### Crystals that contain magnesium: volume per atom and minimum direct gap

This table holds calculated volume per atom and minimum direct gap for 9 crystals that contain magnesium. The method was SOGGA, and the program was VASP.

```
crystal,structure,volume per atom (Å³),minimum direct gap (eV)
MgHg2PbTe4,R3m,36.483,0.3
Mg2Zn3TeSe4,R3m,24.807,0.5
Mg2AlCuSe4,I-42m,23.452,1.4
MgZn2SeS2,I-4m2,21.169,2.0
MgZn3SeS3,R3m,20.610,2.0
MgBi2O6,P4_2/mnm,12.757,0.4
MgCdO2,P4/nmm,11.383,1.5
MgCN2,R-3m,10.777,4.5
MgTiO3,R-3,10.157,3.6
```

Of all entries, MgCN2 has the largest minimum direct gap (4.5 eV) and MgHg2PbTe4 the smallest (0.3 eV). Crystals with a larger minimum direct gap mostly have a smaller volume per atom. An exception is Mg2AlCuSe4. Its minimum direct gap, 1.4 eV, is larger than that of MgBi2O6, 0.4 eV, but its volume per atom, 23.452 Å³, is larger than the 12.757 Å³ of MgBi2O6.